This table collects 16 crystals of space group C2/m that contain oxygen together with their mean nearest-neighbour distance and Young's modulus. The values come from calculations with SevenNet-0, run in SevenNet.

| crystal | mean nearest-neighbour distance (Å) | Young's modulus (GPa) |
|---|---|---|
| Pb6S5O | 2.797 | 45.1 |
| Pb2OF5 | 2.143 | 41.2 |
| Ti3VO8 | 1.959 | 114.7 |
| Li3Co2AgO6 | 1.942 | 76.5 |
| Sr4GeSnO8 | 2.114 | 140.5 |
| Cs2CuAuO2 | 2.269 | 17.8 |
| YInO3 | 2.159 | 73.9 |
| Cd4SiSnO8 | 1.999 | 105.3 |
| AlInCu2Sn2O8 | 2.005 | 70.0 |
| Lu2AlGaO6 | 1.989 | 212.9 |
| Li5In3O4 | 2.029 | 50.8 |
| Si2GePbO8 | 1.849 | 260.0 |
| ScFeAu2O4 | 2.075 | 89.3 |
| HfSi2GeO8 | 1.836 | 336.8 |
| MgGeO3 | 1.818 | 160.9 |
| Ba2Cu3AgO4 | 2.030 | 58.8 |

Crystals with a larger mean nearest-neighbour distance mostly have a lower Young's modulus. Sr4GeSnO8 and Li3Co2AgO6 go against this. With 2.114 Å, Sr4GeSnO8 has the larger mean nearest-neighbour distance (for Li3Co2AgO6 it is 1.942 Å), but the Young's modulus of Sr4GeSnO8, 140.5 GPa, is higher than that of Li3Co2AgO6, 76.5 GPa.